The table below lists the volume per atom and density of states near the Fermi level of 10 crystals that contain selenium, all calculated with PBE in CP2K 2026.2.

| crystal | structure | volume per atom (Å³) | DOS within 0.2 eV of the Fermi level (states/eV per atom) |
|---|---|---|---|
| HfSnSe4 | P-4m2 | 25.803 | 0.215 |
| TaSeO | Cmmm | 16.622 | 0.464 |
| Pd2TeSe | P-6m2 | 20.883 | 0.569 |
| GaSbSe3 | Immm | 24.758 | 0.304 |
| TaWSe8 | P422 | 23.262 | 0.345 |
| MgCdTeSe | P4/mmm | 25.415 | 0.165 |
| CdSnSeS | P4/mmm | 24.649 | 0.176 |
| KCu4Se3 | P4/mmm | 20.210 | 0.408 |
| PtTeSe | P3m1 | 24.269 | 0.304 |
| ZnPbSeS | P4/mmm | 23.832 | 0.224 |

- By and large, the density of states near the Fermi level falls as the volume per atom rises. Crystals whose volume per atom is larger tend to have a density of states near the Fermi level that is lower.
- It does not hold for GaSbSe3 against ZnPbSeS: volume per atom 24.758 Å³ against 23.832 Å³, but density of states near the Fermi level 0.304 states/eV per atom against 0.224 states/eV per atom, so the density of states near the Fermi level of GaSbSe3 is higher.
- The density of states near the Fermi level is highest for Pd2TeSe (0.569 states/eV per atom) and lowest for MgCdTeSe (0.165 states/eV per atom).